Below are 9 crystals of two elements with their maximum atomic spin moment and density of states near the Fermi level. I computed every value in SIESTA at the AM05 level.

<table>
<tr><th>crystal</th><th>structure</th><th>max. spin moment of an atom (μB)</th><th>DOS within 0.2 eV of the Fermi level (states/eV per atom)</th></tr>
<tr><td>CoMo</td><td>CsCl type</td><td>1.394</td><td>1.792</td></tr>
<tr><td>TiCo</td><td>CsCl type</td><td>0.001</td><td>1.361</td></tr>
<tr><td>VFe</td><td>CsCl type</td><td>0.908</td><td>1.347</td></tr>
<tr><td>MnFe2</td><td>Fmmm</td><td>2.102</td><td>1.170</td></tr>
<tr><td>CoSi</td><td>CsCl type</td><td>0.390</td><td>0.937</td></tr>
<tr><td>Fe2Pd</td><td>Fmmm</td><td>2.755</td><td>0.816</td></tr>
<tr><td>MgMn</td><td>CsCl type</td><td>3.360</td><td>0.814</td></tr>
<tr><td>Fe2Co</td><td>Fmmm</td><td>2.480</td><td>0.792</td></tr>
<tr><td>MnBi</td><td>NiAs type</td><td>3.415</td><td>0.491</td></tr>
</table>

Crystals with a higher density of states near the Fermi level mostly have a smaller maximum atomic spin moment. CoMo has a higher density of states near the Fermi level than CoSi (1.792 states/eV per atom against 0.937 states/eV per atom), yet its maximum atomic spin moment is larger (1.394 μB against 0.390 μB). I split the table into the 3 crystals that contain manganese and the others. The mean density of states near the Fermi level is 0.825 states/eV per atom for the first group and 1.174 states/eV per atom for the second. The density of states near the Fermi level ranges from 0.491 states/eV per atom for MnBi up to 1.792 states/eV per atom for CoMo.